# Table of crystals that contain tin with their volume per atom and bulk modulus

Below you'll find volume per atom and bulk modulus for 11 crystals that contain tin. These are calculated values (optB86b-vdW, run in VASP). The mean atomic mass doesn't come out of the calculations at all. It is fixed by the formula.

| crystal | volume per atom (Å³) | mean atomic mass (u) | bulk modulus (GPa) |
|---|---|---|---|
| CdSn3Pb2Te6 (P4/mmm) | 32.20 | 137.4 | 44.53 |
| Sr3SnO (Pm-3m) | 26.91 | 79.5 | 48.73 |
| SnBi (rock salt) | 31.50 | 163.8 | 50.04 |
| SnSb (rock salt) | 29.11 | 120.2 | 54.73 |
| Ca3SnO (Pm-3m) | 22.03 | 51.0 | 59.81 |
| SnPb3O (Pm-3m) | 25.41 | 151.3 | 59.97 |
| SnAs (rock salt) | 24.05 | 96.8 | 68.82 |
| SnP (rock salt) | 21.62 | 74.8 | 78.07 |
| PtSn2 (fluorite) | 22.97 | 144.2 | 99.05 |
| BaSnO3 (cubic perovskite) | 14.26 | 60.8 | 145.68 |
| Ba2TiSnO6 (Fm-3m) | 13.48 | 53.7 | 160.21 |

- The bulk modulus ranges from 44.53 GPa for CdSn3Pb2Te6 up to 160.21 GPa for Ba2TiSnO6.
- Crystals with a larger volume per atom mostly have a lower bulk modulus, though not in every case.
- One exception is SnAs compared with Ca3SnO: the volume per atom of SnAs is larger (24.05 Å³ against 22.03 Å³), but its bulk modulus is higher, at 68.82 GPa against 59.81 GPa.